Minimum direct gaps for crystals of three elements: calculated values

Here we have 10 crystals of three elements. Their minimum direct gaps were computed with MS2, using VASP 6.6.1. Before these calculations, the crystal structures were relaxed with a different method, r2SCAN. The mean atomic mass column is not a result of the calculations but follows from the formula.

```
crystal            minimum direct gap (eV)  mean atomic mass (u)
GaCuSe2 (R-3m)                         0.7                    73
AlIn7As8 (Pmm2)                        0.2                    89
Ba3SbN (P6_3/mmc)                      1.0                   110
CsBaI3 (Pnma)                          4.2                   130
YSc4N5 (I4/m)                          0.9                    34
Sc5Al2N7 (C2/m)                        1.3                    27
LaCuSe2 (R-3m)                         2.4                    90
Zn3Te2Se (Imm2)                        1.3                    88
HgPbSe2 (I4/mcm)                       0.2                   141
TaVO5 (P2_1/m)                         2.0                    45
```

For these crystals, the minimum direct gap does not follow the mean atomic mass in any consistent way. Although AlIn7As8 and LaCuSe2 share nearly the same mean atomic mass, 89 u and 90 u, their minimum direct gaps of 0.2 eV and 2.4 eV are clearly different.